Listed here are 15 crystals of two elements together with their elastic constant C33 and elastic constant C12. The values were computed with PET-OMat-S in UPET.

```
crystal,C33 (GPa),C12 (GPa)
ZrIn8 (I4/mmm),44.90,64.82
CdSe (wurtzite),74.53,37.60
Al4In (R-3m),79.61,50.23
In4Cu3 (I4/mmm),83.65,67.17
ErSc (WC type),89.14,28.07
CoPb2 (I4/mcm),89.62,14.33
Y4Se3 (R-3m),98.30,31.39
Si3P4 (P31c),123.30,41.69
MgO (P4_2/mnm),201.20,89.68
Nb4Sn3 (I4/mmm),212.66,112.33
LuCo5 (P6/mmm),245.07,92.37
TaP (P-62m),275.45,155.66
MnCo2 (I4/mcm),312.45,192.54
RuMo (P4/mmm),358.94,115.33
TaN (P6_3/mmc),677.13,203.74
```

As a tendency, the crystals whose elastic constant C12 is higher also show a higher elastic constant C33. An exception is found in ZrIn8 and CoPb2: the elastic constant C12 of ZrIn8 is higher (64.82 GPa against 14.33 GPa), but its elastic constant C33 of 44.90 GPa is lower than the 89.62 GPa of CoPb2. Of all entries, TaN has the highest elastic constant C12 (203.74 GPa) and CoPb2 the lowest (14.33 GPa).